# Computed Debye temperature and minimum optical phonon frequency for crystals that contain aluminium

Using MACE-MPA-0 as implemented in MACE, we computed the Debye temperature and minimum optical phonon frequency of 18 crystals that contain aluminium. The table below summarizes these values. The mean atomic mass listed here is fixed by the formula and is therefore not an outcome of the calculations.

| crystal | structure | elastic Debye temperature (K) | min. optical phonon at Γ (cm⁻¹) | mean atomic mass (u) |
|---|---|---|---|---|
| Al8CoNiIr2 | C222 | 377.38 | 51.9 | 59.8 |
| Li2TiAl | Heusler | 607.29 | 199.1 | 22.2 |
| ZnAlPd | half-Heusler | 175.71 | 161.1 | 66.3 |
| ScAlBi2O6 | C2/m | 434.73 | -217.3 | 58.6 |
| NbAlO4 | Pmma | 363.75 | 86.1 | 30.6 |
| Cr6AlGa | Pm-3 | 580.26 | 147.9 | 51.1 |
| Al4CoRh | P4/mmm | 500.40 | 121.4 | 45.0 |
| AlGa4As5 | Cm | 307.40 | 71.1 | 68.0 |
| Al2FeCo4Mo | R-3m | 416.79 | 116.1 | 55.2 |
| La3Ti2AlO9 | P4/mmm | 554.78 | 24.8 | 45.6 |
| TiAlNi4 | F-43m | 454.58 | -46.6 | 51.6 |
| YAl2GaO6 | R32 | 616.33 | -170.6 | 30.9 |
| Al5Ga3Au4 | P-42m | 243.82 | 63.8 | 94.3 |
| Lu2ScAlO6 | P-6m2 | 473.06 | 71.3 | 51.8 |
| TaAlN2 | P3m1 | 427.42 | 158.7 | 59.0 |
| AlRuO3 | cubic perovskite | 578.80 | -334.1 | 35.2 |
| Al3In3AsP5 | Pmm2 | 359.22 | 53.8 | 54.6 |
| Al3PN2 | Cmc2_1 | 656.42 | 155.9 | 23.3 |

Among these crystals, Al3PN2 has the highest Debye temperature at 656.42 K, while ZnAlPd has the lowest at 175.71 K. As a rule, though not without exceptions, a higher mean atomic mass goes along with a lower Debye temperature in this set. Compare Lu2ScAlO6 with NbAlO4. The mean atomic mass is higher for Lu2ScAlO6 (51.8 u against 30.6 u), but the Debye temperature of Lu2ScAlO6 is higher (473.06 K against 363.75 K). The comparison of TaAlN2 with Al3In3AsP5 departs from the tendency as well, since TaAlN2 has the higher mean atomic mass, 59.0 u compared with 54.6 u, while its Debye temperature is higher, at 427.42 K against 359.22 K. NbAlO4 and YAl2GaO6 have nearly the same mean atomic mass (30.6 u and 30.9 u), but their Debye temperature differs clearly, at 363.75 K and 616.33 K. The phonon frequencies are tabulated with imaginary modes given as negative numbers, so any negative value signals that the structure is unstable as it stands.